Volume per atom, band gap, elastic constant C44 and transverse speed of sound, crystals that contain potassium

For 13 crystals that contain potassium, volume per atom, band gap, elastic constant C44 and transverse speed of sound as calculated with r2SCAN using VASP 6.6.1.

| crystal | volume per atom (Å³) | band gap (eV) | C44 (GPa) | transverse speed of sound (km/s) |
|---|---|---|---|---|
| K2ReI6 (Fm-3m) | 40.896 | 1.25 | 7.61 | 1.105 |
| KSnSb (P6_3mc) | 36.859 | 0.53 | 14.51 | 1.881 |
| CsKCdSe2 (P-4m2) | 35.554 | 1.25 | 5.62 | 1.413 |
| CsKMgSe2 (P-4m2) | 34.229 | 2.03 | 6.58 | 1.583 |
| KGeSb (P6_3mc) | 32.152 | 0.50 | 16.35 | 2.171 |
| KMgSb (P4/nmm) | 31.951 | 1.71 | 11.83 | 2.240 |
| KBr (CsCl type) | 31.404 | 4.77 | 6.20 | 1.796 |
| K5Ca2P3 (I4/mmm) | 31.185 | 0.95 | 14.18 | 2.867 |
| KSn2AsBr2 (P-6m2) | 31.179 | 0.00 | 16.80 | 1.652 |
| K2SnCl6 (Fm-3m) | 27.765 | 2.98 | 11.29 | 1.787 |
| K2PtCl6 (Fm-3m) | 25.957 | 2.02 | 11.72 | 1.678 |
| KCaF3 (cubic perovskite) | 17.276 | 7.10 | 17.26 | 3.282 |
| KNbO3 (R3m) | 13.011 | 2.71 | 35.00 | 3.188 |

Transverse speed of sound and elastic constant C44 tend to rise together in this table. For KMgSb the transverse speed of sound is higher than for KSn2AsBr2 (2.240 km/s, 1.652 km/s), but the elastic constant C44 is lower (11.83 GPa, 16.80 GPa).

KBr and K2ReI6 are a further exception: KBr has the higher transverse speed of sound (1.796 km/s against 1.105 km/s), yet its elastic constant C44 is lower (6.20 GPa against 7.61 GPa). KNbO3 has the highest elastic constant C44 (35.00 GPa), and CsKCdSe2 has the lowest elastic constant C44 (5.62 GPa).